We calculate the density, longitudinal speed of sound, elastic constant C13 and shear modulus of 14 crystals that contain magnesium with PET-OMat-S, using UPET 0.3.1, and collect the values in the table below.

```
crystal              density (g/cm³)  longitudinal speed of sound (km/s)  C13 (GPa)  shear modulus (GPa)
MgSnN2 (R-3m)                  6.146                                6.92      43.19                  109
MgCr4Ga (P4/nmm)               6.173                                5.36      43.26                   65
MgMnC2O6 (R-3)                 3.246                                7.19      57.42                   52
Mg2Mn2N (P4/mmm)               4.042                                5.63      39.88                   47
MgCd2Se2S (P-3m1)              5.566                                4.46      43.58                   34
MgGeP2 (I-42d)                 2.921                                6.07      49.23                   33
MgZnSe2 (P3m1)                 4.061                                4.30      30.68                   20
NaMgAs (P4/nmm)                2.888                                4.48      18.60                   19
Mg4CdS5 (P3m1)                 2.593                                5.53      37.93                   19
Mg2Cd3TeS4 (I-4m2)             3.997                                4.20      41.71                   16
Mg6TeSe4S (P3m1)               3.133                                4.50      28.46                   15
MgCd2Te3 (P3m1)                4.895                                3.25      23.37                   12
MgCuSe2 (R3m)                  4.291                                3.91      39.78                   10
Cs2MgPbBr6 (P4/mmm)            4.237                                2.73       9.46                    9
```

In most cases, a crystal with a higher longitudinal speed of sound also has a higher shear modulus. The tendency does not hold for Mg4CdS5 and MgCd2Se2S. With 5.53 km/s against 4.46 km/s, Mg4CdS5 has the higher longitudinal speed of sound, yet its shear modulus is lower: 19 GPa against 34 GPa. The longitudinal speed of sound ranges from 2.73 km/s for Cs2MgPbBr6 to 7.19 km/s for MgMnC2O6.